# Results for crystals that contain mercury: volume per atom, density and formation energy

The values of volume per atom, density and formation energy shown here for 19 crystals that contain mercury were obtained from calculations with MACE-MPA-0, run in MACE 0.3.16. The mean atomic mass is not a result of the calculations, but follows directly from the chemical formula.

```
crystal              mean atomic mass (u)  volume per atom (Å³)  density (g/cm³)  formation energy (eV/atom)
HgOs4Pb (P-6m2)                    194.78                16.668             19.4                       1.308
AgAuHg2 (Heusler)                  176.50                20.289             14.4                       0.094
KCo2Hg9 (P6/mmm)                   163.52                25.065             10.8                       0.148
Hg2PbTe2Se (Imm2)                  157.09                38.792              6.7                      -0.218
Hg2TeSe (Amm2)                     151.94                28.946              8.7                      -0.057
Hg2TeSe (R-3m)                     151.94                27.076              9.3                      -0.047
BaHgTe2 (R-3m)                     148.28                36.315              6.8                      -0.766
MgHg2Te3 (I-4m2)                   134.71                36.301              6.2                      -0.413
Sr3Hg2 (P4/mbm)                    132.81                36.657              6.0                      -0.447
NaCu2AuHg2I8 (F222)                125.96                38.989              5.4                      -0.485
Hg5TeS4 (I-4m2)                    125.88                28.997              7.2                      -0.135
ZnHgSe2 (R3m)                      105.98                27.165              6.5                      -0.438
CdHgS2 (P3m1)                       94.28                26.718              5.9                      -0.391
AlCdCuHgSe4 (I-4)                   89.93                26.093              5.7                      -0.527
Ba2In2HgO6 (R-3m)                   72.81                20.102              6.0                      -1.550
Cu2HgSnS4 (I-42m)                   71.83                21.962              5.4                      -0.300
Mn2HgS3 (P3m1)                      67.77                24.048              4.7                      -0.396
Zn3HgS4 (P-43m)                     65.62                21.773              5.0                      -0.628
Cu2HgSiO4 (Pmn2_1)                  52.47                12.691              6.9                      -1.295
```

Of all the entries, HgOs4Pb reaches the highest formation energy and Ba2In2HgO6 the lowest, with 1.308 eV/atom and -1.550 eV/atom respectively. Crystals with a higher mean atomic mass tend to have a higher formation energy as well, though not in every case. The tendency does not hold for BaHgTe2 and Cu2HgSnS4. Although the mean atomic mass of BaHgTe2 is higher (148.28 u compared with 71.83 u), its formation energy of -0.766 eV/atom is lower than the -0.300 eV/atom of Cu2HgSnS4. With mean atomic masses of 72.81 u and 71.83 u, Ba2In2HgO6 and Cu2HgSnS4 are almost alike in this respect, but the formation energy is -1.550 eV/atom for Ba2In2HgO6 and -0.300 eV/atom for Cu2HgSnS4.